Computed bulk modulus, shear modulus and density for a set of crystals that contain phosphorus

For 20 crystals that contain phosphorus, we report the bulk modulus, shear modulus and density as obtained from calculations with PET-OMAD-S, run in UPET.

```
crystal       structure  bulk modulus (GPa)  shear modulus (GPa)  density (g/cm³)
TaW2MoP4             Cm                 224                116.8             11.0
Ta2WMoP4           Pmm2                 213                114.3             10.8
B4P3N             P-43m                 193                179.8              3.1
Al6PN5             P3m1                 160                 86.0              3.1
Nb2PNO             P2/m                 149                 46.7              4.8
NbP2               C2/m                 146                 89.0              5.5
Al3PN2            I-4m2                 144                 68.2              2.9
GaB2P3             P3m1                 123                 62.5              3.6
Cu5PdAs2P2         Fmm2                  96                 19.4              6.5
Al3InP4           P-43m                  78                 37.5              3.1
Y4AsP3            Pm-3m                  75                 51.8              4.8
Al7GaAs6P2         Imm2                  70                 37.2              3.6
Al6SbAs3P2           Cm                  68                 36.1              3.4
Al2InAs2P         I-4m2                  67                 31.6              4.1
AlGaIn8As4P6         P1                  62                 29.6              4.9
In3SbP2          C222_1                  55                 25.6              5.2
Mg3Sb2P4          P-43m                  53                  7.3              3.2
Ga2In2Sb3P        P-42m                  50                 22.8              5.5
In8Sb4AsP3         P3m1                  49                 21.3              5.4
In6Sb4AsP          P3m1                  46                 21.4              5.6
```

- Among the crystals listed, the highest density belongs to TaW2MoP4 (11.0 g/cm³) and the lowest density to Al3PN2 (2.9 g/cm³).
- The densities do not follow the shear moduli in any clear way across this set.
- Splitting the table into the 7 crystals that contain aluminium and all others gives mean densities of 3.6 g/cm³ and 5.8 g/cm³, respectively.

It should be kept in mind that calculations like these cannot tell whether all of the crystals can be made, and some of them have so far existed only on paper.